I ran PBE calculations in the unnamed plane-wave code for 12 point defects in crystals that contain aluminium, and the table gives the resulting density of states near the Fermi level, change in volume per atom and distance to the site's neighbours.

| crystal | crystal structure | defect | DOS within 0.4 eV of the Fermi level (states/eV per atom) | change in volume (%) | mean distance to neighbours (Å) |
|---|---|---|---|---|---|
| TaAlCo2 | P4/mmm | 12.5% V | 0.75 | -1.108 | 2.660 |
| AlW2N | P6_3/mmc | B-doped, cell of 32 atoms | 0.61 | 0.688 | 2.173 |
| ScAl | CsCl type | Pd-doped, cell of 32 atoms | 0.58 | -0.098 | 2.906 |
| Al4Co3Ni | Im-3m | B-doped, cell of 32 atoms | 0.51 | -0.870 | 2.428 |
| Y2AlSi2 | Immm | 6.25% Ga | 0.47 | 0.463 | 2.572 |
| Al2CoPt | P4/mmm | Pd-doped, cell of 32 atoms | 0.38 | -0.116 | 2.793 |
| Al4Cu3 | C2/m | Cd-doped, cell of 35 atoms | 0.35 | 1.108 | 2.802 |
| Al13Os4 | C2/m | Fe-doped, cell of 34 atoms | 0.34 | -0.460 | 2.701 |
| AlAg6Bi | Pmm2 | Si-doped, cell of 32 atoms | 0.29 | -0.096 | 2.955 |
| TiNbAl6 | Cmmm | 16.7% Sn | 0.28 | 5.337 | 2.894 |
| AlCu | C2/m | Si-doped, cell of 30 atoms | 0.22 | -0.286 | 2.718 |
| AlGa2PN2 | P3m1 | C-doped, cell of 36 atoms | 0.07 | -0.626 | 1.997 |

The density of states near the Fermi level ranged from 0.07 states/eV per atom for C-doped AlGa2PN2 up to 0.75 states/eV per atom for TaAlCo2 with 12.5% V. I could not see any clear link between the density of states near the Fermi level and the distance to the site's neighbours in these results. Taking only the 3 crystals that contain cobalt, I got a mean density of states near the Fermi level of 0.55 states/eV per atom. The others gave a mean of 0.36 states/eV per atom.